## Maximum atomic spin moment and gap between filled and empty levels for point defects in crystals that contain selenium

We start from a table of 7 point defects in crystals that contain selenium. For each one it gives the maximum atomic spin moment and gap between filled and empty levels, as calculated with PBEsol in Quantum ESPRESSO. Before these calculations, the structures were relaxed with a different method, PBE.

```
crystal	crystal structure	defect	max. spin moment of an atom (μB)	gap between filled and empty levels (eV)
Ge2Se3S	C2	Br-doped, +2% biaxial strain in the (100) plane, cell of 36 atoms	0.08	0.082
GeSe2	Fdd2	16.7% Sb	0.16	0.176
GeAsSe	–	Ge-on-As antisite, sheet, cell of 24 atoms	0.20	0.341
GeSeS	Cc	25% Ga	0.22	0.000
Li4SeS	R-3m	P-doped, cell of 24 atoms	0.36	0.000
Sc2SeC	R3m	Sc vacancy (7-fold site), cell of 27 atoms	1.04	0.047
FeTeSe	Pmn2_1	25% Mn	1.48	0.000
```

If we order the crystals by gap between filled and empty levels, the maximum atomic spin moment mostly falls along the list. A case that runs against it is the Ge-on-As antisite in GeAsSe, whose gap between filled and empty levels of 0.341 eV exceeds the 0.082 eV of Br-doped Ge2Se3S, while its maximum atomic spin moment of 0.20 μB is larger than the value for Br-doped Ge2Se3S, 0.08 μB. Likewise, the Sc vacancy in Sc2SeC and GeSeS with 25% Ga do not follow the tendency. For the Sc vacancy in Sc2SeC we find a gap between filled and empty levels of 0.047 eV and a maximum atomic spin moment of 1.04 μB, for GeSeS with 25% Ga a gap between filled and empty levels of 0.000 eV and a maximum atomic spin moment of 0.22 μB. So the Sc vacancy in Sc2SeC has the larger gap between filled and empty levels, while its maximum atomic spin moment is larger. If we separate the 4 crystals that contain germanium from the rest, the mean gap between filled and empty levels is 0.150 eV for the first group and 0.016 eV for the second.